In this experiment 9 films that contain tungsten were calculated with r2SCAN in GPAW, and their surface energy and density of states near the Fermi level are set out below.

| crystal | crystal structure | film | surface energy (J/m²) | DOS within 0.2 eV of the Fermi level (states/eV per atom) |
|---|---|---|---|---|
| NbW3(010) | Cmmm | 4.5 Å | 3.112 | 0.9 |
| WSi2(110) | I4/mmm | 9.1 Å | 2.380 | 0.4 |
| VWSi4(110) | C2/m | 11.7 Å | 2.320 | 0.4 |
| W2MoSi6(100) | Fmmm | 9.1 Å | 2.355 | 0.4 |
| Nb2W(001) | I4/mmm | 19.4 Å | 2.590 | 1.0 |
| WMo2(110) | I4/mmm | 11.1 Å | 3.165 | 0.7 |
| YWO4(010) | Cmmm | 13.8 Å | 0.716 | 0.5 |
| CuPt2W(110) | P4/mmm | 7.8 Å | 2.494 | 0.6 |
| WMoSi4(110) | P4/mmm | 9.0 Å | 2.336 | 0.4 |

The density of states near the Fermi level and the surface energy broadly go together: crystals whose density of states near the Fermi level is higher mostly have a higher surface energy. An exception is YWO4(010): its density of states near the Fermi level is higher than that of WSi2(110) (0.5 states/eV per atom against 0.4 states/eV per atom), yet its surface energy is lower (0.716 J/m² against 2.380 J/m²). Nb2W(001) and WMo2(110) likewise depart from the tendency. With 1.0 states/eV per atom against 0.7 states/eV per atom, Nb2W(001) has the higher density of states near the Fermi level, but its surface energy (2.590 J/m²) is lower than that of WMo2(110) (3.165 J/m²). No crystal in the table exceeds WMo2(110) in surface energy (3.165 J/m²), and none falls below YWO4(010) (0.716 J/m²).